Crystals of space group I4/mmm: elastic constant C13, Debye temperature, bulk modulus and elastic constant C11

The elastic constant C13, Debye temperature, bulk modulus and elastic constant C11 of 7 crystals of space group I4/mmm are collected here. Each value is the result of a calculation with LDA in VASP.

\begin{tabular}{lrrrr}
\hline
crystal & C13 (GPa) & elastic Debye temperature (K) & bulk modulus (GPa) & C11 (GPa) \\
\hline
Ge & 36.56 & 315 & 65.8 & 109.39 \\
Mg5SeS4 & 41.48 & 535 & 80.3 & 153.93 \\
Si & 47.81 & 544 & 87.8 & 143.33 \\
C & 75.19 & 2041 & 433.0 & 980.49 \\
WSi2 & 108.80 & 629 & 243.3 & 464.22 \\
NbMo2 & 165.99 & 434 & 261.4 & 458.96 \\
Fe2Ni & 172.46 & 402 & 230.2 & 449.30 \\
\hline
\end{tabular}

The Debye temperature is highest for C, at 2041 K, and lowest for Ge, at 315 K. Crystals with a higher elastic constant C11 tend to have a higher Debye temperature as well. Not every crystal fits. NbMo2 has the higher elastic constant C11 (458.96 GPa, against 143.33 GPa for Si) but the lower Debye temperature (434 K, against 544 K).